### Calculated net spin moment per atom and band gap of crystals of space group P312

The table lists the net spin moment per atom and band gap of 7 crystals of space group P312, as calculated with PBEsol in VASP.

| crystal | net moment per atom (μB) | band gap (eV) |
|---|---|---|
| MnAsPO6 | 0.6 | 1.172 |
| SrMnTeO6 | 0.3 | 1.113 |
| SrMnSO6 | 0.3 | 0.831 |
| SrMnSeO6 | 0.3 | 0.616 |
| Co3Ni3N2 | 0.3 | 0.000 |
| CrSbAsO6 | 0.3 | 0.000 |
| TiAl10W | 0.0 | 0.000 |

No monotonic trend in band gap is found down the group in the series SrMnSO6 0.831 eV, SrMnSeO6 0.616 eV, SrMnTeO6 1.113 eV, in which only one element is varied. Where the band gap is larger, the net spin moment per atom is usually larger too. The mean band gap is 0.933 eV for the 4 crystals that contain manganese and 0.000 eV for all others. It is not shown by these calculations whether all of the crystals can be made. Some are known only on paper.